## Calculated band gap and ionisation energy of films that contain aluminium

The table lists the band gap and ionisation energy of 11 films that contain aluminium, calculated with PBE+D3(BJ) in CP2K. Relaxation of the crystal structures had been done with PBE before the present calculations.

| crystal | crystal structure | film | band gap (eV) | ionisation energy (eV) |
|---|---|---|---|---|
| LiAlO2(11-20) | R-3m | 5.7 Å | 3.52 | 5.99 |
| Al2AsP(11-20) | R3m | 7.9 Å | 1.32 | 5.68 |
| Ga3AlAs4(010) | Cm | 4.1 Å | 1.87 | 5.60 |
| Al2InAs2P(100) | Imm2 | 8.2 Å | 1.26 | 5.37 |
| Al2GaAsN2(100) | P2_1 | 10.3 Å | 1.50 | 5.33 |
| AlInAsP(11-20) | R3m | 6.2 Å | 0.52 | 5.27 |
| AlSb(11-20) | wurtzite | 8.8 Å | 1.29 | 5.03 |
| AlIn2As3(11-20) | P3m1 | 6.4 Å | 0.54 | 4.99 |
| Al2In3Sb3As2(100) | Imm2 | 4.4 Å | 1.05 | 4.94 |
| AlGa2SbAs2(100) | I-4m2 | 8.4 Å | 0.80 | 4.78 |
| AlIn4P5(100) | I-4 | 9.3 Å | 1.06 | 4.38 |

Crystals with a larger band gap tend to have a higher ionisation energy as well, though not without exception. The tendency does not hold for AlIn4P5(100) and AlInAsP(11-20). Although AlIn4P5(100) has a larger band gap (1.06 eV, compared with 0.52 eV), its ionisation energy is lower: 4.38 eV against 5.27 eV. Among the crystals, 8 contain arsenic. Their band gaps average 1.11 eV, those of the others 1.96 eV.